Each of the 7 bismuth-doped crystals in this table comes with its maximum gap near the Fermi level, distance to the site's neighbours, change in volume per atom and maximum atomic spin moment, as calculated with PBEsol in Quantum ESPRESSO.

```
crystal,crystal structure,defect,max. gap near the Fermi level (eV),mean distance to neighbours (Å),change in volume (%),max. spin moment of an atom (μB)
ZrTiO4,I-4m2,"Bi-doped, −1% biaxial strain in the (001) plane, cell of 30 atoms",1.317,2.19,3.811,0.1
Sr3ZrTi2O9,P-3m1,"Bi-doped, cell of 45 atoms",1.209,2.17,3.451,0.1
ZrO2,P4_2/nmc,"Bi-doped, cell of 24 atoms",2.977,2.21,3.218,0.1
BaZr2PbO6,Pmm2,"Bi-doped, cell of 40 atoms",2.648,2.40,0.535,0.1
Sr3HfTi2O9,P-3m1,"Bi-doped, cell of 30 atoms",1.088,2.17,6.055,0.1
Li2TiGeO5,P4/nmm,"Bi-doped, cell of 36 atoms",2.476,2.13,4.116,0.2
MgGa2GeN4,Pmm2,"Bi-doped, +2% biaxial strain in the (001) plane, cell of 32 atoms",0.795,2.21,2.880,0.2
```

Bi-doped Sr3HfTi2O9 has the largest change in volume per atom in the table, at 6.055 %, and Bi-doped BaZr2PbO6 the smallest, at 0.535 %. There is a clear tendency here for a larger change in volume per atom to come with a smaller distance to the site's neighbours. Not every crystal fits. Bi-doped ZrTiO4 has a change in volume per atom of 3.811 % and Bi-doped Sr3ZrTi2O9 one of 3.451 %, so the change in volume per atom of Bi-doped ZrTiO4 is larger. Yet the distance to the site's neighbours of Bi-doped ZrTiO4 is larger: 2.19 Å against 2.17 Å. Averaged over the 4 crystals that contain titanium, the change in volume per atom is 4.358 %. Averaged over all the others, it is 2.211 %.